I ran r2SCAN calculations in VASP 6.6.1 for 8 crystals of space group P3_212, and the table below gives the lattice parameter a, density and formation energy that came out of them. The mean atomic mass in the table is not a result of the calculations but follows directly from the formula.

| crystal | a (Å) | density (g/cm³) | mean atomic mass (u) | formation energy (eV/atom) |
|---|---|---|---|---|
| HfTaSi | 5.05 | 12.2 | 129 | -0.3019 |
| WSiGe | 4.69 | 11.1 | 95 | 0.0275 |
| TaSiGe | 4.88 | 10.2 | 94 | -0.2951 |
| TiTaSi | 4.86 | 8.9 | 86 | -0.4066 |
| TaSiC | 4.60 | 10.2 | 74 | 0.4397 |
| MoSiGe | 4.69 | 7.7 | 66 | -0.2122 |
| AlMoGe | 4.82 | 7.3 | 65 | -0.2717 |
| AlMoSi | 4.73 | 5.9 | 50 | -0.4077 |

The lattice parameter a tends to move opposite to the formation energy, in the sense that crystals whose formation energy is higher mostly have a smaller lattice parameter a. TaSiGe and AlMoSi go against the trend. With a formation energy of -0.2951 eV/atom, TaSiGe lies above AlMoSi at -0.4077 eV/atom, while its lattice parameter a is larger, at 4.88 Å against 4.73 Å.